# Zinc-doped crystals: substitution energy and distance to the site's neighbours

For 16 zinc-doped crystals, the substitution energy and distance to the site's neighbours were calculated with HSE06 in the unnamed plane-wave code and are given below.

<table>
<tr><th>crystal</th><th>crystal structure</th><th>defect</th><th>substitution energy (eV)</th><th>mean distance to neighbours (Å)</th></tr>
<tr><td>Mg2Ga3Ru</td><td>R-3m</td><td>Zn-doped, cell of 24 atoms</td><td>0.014</td><td>2.8146</td></tr>
<tr><td>BaIn9Ir2</td><td>P6/mmm</td><td>Zn-doped, cell of 24 atoms</td><td>0.249</td><td>3.0448</td></tr>
<tr><td>TiAu</td><td>P4/nmm</td><td>Zn-doped, cell of 32 atoms</td><td>0.339</td><td>2.9627</td></tr>
<tr><td>Mg2TaPt3</td><td>P4/mmm</td><td>Zn-doped, cell of 24 atoms</td><td>0.347</td><td>2.7831</td></tr>
<tr><td>Ti3AlC</td><td>Pm-3m</td><td>Zn-doped, cell of 40 atoms</td><td>0.438</td><td>2.9306</td></tr>
<tr><td>TiAlCu2</td><td>Heusler</td><td>Zn-doped, cell of 32 atoms</td><td>0.462</td><td>2.6007</td></tr>
<tr><td>Ru</td><td>hcp</td><td>Zn-doped, cell of 36 atoms</td><td>0.547</td><td>2.6916</td></tr>
<tr><td>Pd9Sn2Bi</td><td>P4/mmm</td><td>Zn-doped, cell of 24 atoms</td><td>0.551</td><td>2.8008</td></tr>
<tr><td>Nb2GaC</td><td>P6_3/mmc</td><td>Zn-doped, cell of 32 atoms</td><td>0.636</td><td>2.9824</td></tr>
<tr><td>BaSi2</td><td>Pnma</td><td>Zn-doped, cell of 48 atoms</td><td>1.227</td><td>2.7501</td></tr>
<tr><td>AlPt2</td><td>Pnma</td><td>Zn-doped, cell of 24 atoms</td><td>1.477</td><td>2.6899</td></tr>
<tr><td>Ge</td><td>P4_32_12</td><td>Zn-doped, cell of 48 atoms</td><td>1.479</td><td>2.5168</td></tr>
<tr><td>BaBBiS4</td><td>P-1</td><td>Zn-doped, cell of 42 atoms</td><td>2.155</td><td>2.2277</td></tr>
<tr><td>Ba2In2O5</td><td>Ima2</td><td>Zn-doped, cell of 36 atoms</td><td>2.670</td><td>2.1928</td></tr>
<tr><td>TaC</td><td>rock salt</td><td>Zn-doped, cell of 54 atoms</td><td>3.658</td><td>2.2502</td></tr>
<tr><td>CaF2</td><td>fluorite</td><td>Zn-doped, cell of 24 atoms</td><td>5.311</td><td>2.3093</td></tr>
</table>

The distance to the site's neighbours ranges from 2.1928 Å for Zn-doped Ba2In2O5 to 3.0448 Å for Zn-doped BaIn9Ir2. A higher substitution energy mostly goes with a smaller distance to the site's neighbours. Zn-doped Nb2GaC has a higher substitution energy than Zn-doped Mg2TaPt3, 0.636 eV against 0.347 eV, but a larger distance to the site's neighbours, 2.9824 Å against 2.7831 Å. This runs against the trend. Neutral defects only. The reference for exchanged atoms is the pure elements.